### Mean nearest-neighbour distance, work function and surface energy across a set of films that contain titanium

Using GPAW 26.7.0 with PBEsol, I calculated the mean nearest-neighbour distance, work function and surface energy of 8 films that contain titanium, as listed below.

| crystal | crystal structure | film | mean nearest-neighbour distance (Å) | work function (eV) | surface energy (J/m²) |
|---|---|---|---|---|---|
| HfTiN2(110) | P4/mmm | 4.4 Å | 2.11 | 2.689 | 1.6 |
| TiNiGe(100) | Pnma | 12.4 Å | 2.37 | 2.987 | 2.6 |
| TiS(11-20) | WC type | 9.7 Å | 2.42 | 3.640 | 2.0 |
| TiRh(11-20) | R-3m | 7.3 Å | 2.56 | 3.933 | 2.0 |
| TiZn(110) | CsCl type | 11.0 Å | 2.68 | 4.319 | 2.1 |
| TiW4(110) | C2/m | 8.4 Å | 2.58 | 4.463 | 3.7 |
| TiAl5AgW2(010) | Fmm2 | 13.5 Å | 2.62 | 4.491 | 1.8 |
| TiRu(110) | CsCl type | 6.5 Å | 2.59 | 4.671 | 2.8 |

The mean nearest-neighbour distance ranged from 2.11 Å for HfTiN2(110) up to 2.68 Å for TiZn(110). Crystals with a larger work function mostly had a larger mean nearest-neighbour distance as well. This did not hold for TiRu(110) compared with TiZn(110). With a larger work function of 4.671 eV against 4.319 eV, TiRu(110) still had a smaller mean nearest-neighbour distance, 2.59 Å against 2.68 Å.